## Minimum direct gap, elastic constant C44, Poisson's ratio and elastic constant C12 of crystals that contain lead

For 10 crystals that contain lead, the minimum direct gap, elastic constant C44, Poisson's ratio and elastic constant C12 were calculated with optB88-vdW using SIESTA 5.4.2, and the results are collected in the table below.

| crystal | minimum direct gap (eV) | C44 (GPa) | Poisson's ratio | C12 (GPa) |
|---|---|---|---|---|
| SrPbF4 (R-3m) | 4.969 | 25 | 0.355 | 60 |
| PbF2 (fluorite) | 4.499 | 26 | 0.346 | 59 |
| NbAlPb2O6 (Fm-3m) | 2.777 | 108 | 0.276 | 126 |
| KPbCl3 (cubic perovskite) | 2.162 | 3 | 0.343 | 7 |
| PbO (P4/nmm) | 2.081 | 14 | 0.338 | 61 |
| Ba2ZrPbO6 (Fm-3m) | 1.751 | 72 | 0.251 | 71 |
| Mg4SiPbO8 (F-43m) | 1.479 | 81 | 0.286 | 100 |
| CdPbPF (P4/nmm) | 1.063 | 14 | 0.345 | 37 |
| Ba2TiPbO6 (Fm-3m) | 1.027 | 82 | 0.237 | 74 |
| Pb4Se3S (Pm-3m) | 0.507 | 17 | 0.264 | 13 |

Of the crystals in the table, SrPbF4 has the largest minimum direct gap (4.969 eV) and Pb4Se3S the smallest minimum direct gap (0.507 eV). Crystals with a higher Poisson's ratio tend to have a larger minimum direct gap as well, although the trend is not perfect. CdPbPF and NbAlPb2O6 go against this tendency. The Poisson's ratio is higher for CdPbPF (0.345) than for NbAlPb2O6 (0.276), whereas the minimum direct gap of CdPbPF, 1.063 eV, is smaller than that of NbAlPb2O6, 2.777 eV. For the 3 crystals that contain fluorine, the mean minimum direct gap comes to 3.510 eV. For all other crystals it is 1.683 eV. Although the Poisson's ratio of PbF2 (0.346) is almost equal to that of KPbCl3 (0.343), their minimum direct gaps differ clearly, at 4.499 eV and 2.162 eV.